The table lists gap between filled and empty levels and maximum shift of a host atom for 9 oxygen interstitials, calculated with PBE in VASP.

```
crystal      crystal structure                                                                      defect  gap between filled and empty levels (eV)  max. shift of a host atom (Å)
Al2In3As2P3                R3m                                            O interstitial, cell of 31 atoms                                     0.567                          0.514
SrTiO3        cubic perovskite                                            O interstitial, cell of 41 atoms                                     1.179                          0.311
HfZnO3                     R3c                                            O interstitial, cell of 41 atoms                                     3.531                          1.060
CeO2                  fluorite                                            O interstitial, cell of 25 atoms                                     1.653                          0.184
ZrHfO4                    P2_1                                            O interstitial, cell of 25 atoms                                     3.517                          0.670
In3AsP2                  I-4m2                                            O interstitial, cell of 31 atoms                                     0.162                          0.602
Na3Sb                 P6_3/mmc                                            O interstitial, cell of 25 atoms                                     0.407                          1.122
NaInO2                    R-3m  O interstitial, +2.4% biaxial strain in the (0001) plane, cell of 29 atoms                                     1.279                          0.577
Li4TiO4                   Cmcm                                            O interstitial, cell of 37 atoms                                     3.780                          0.739
```

The maximum shift of a host atom varies without clear regard to the gap between filled and empty levels. The O interstitial in Na3Sb has the largest maximum shift of a host atom in the table, 1.122 Å. The smallest maximum shift of a host atom, 0.184 Å, belongs to the O interstitial in CeO2.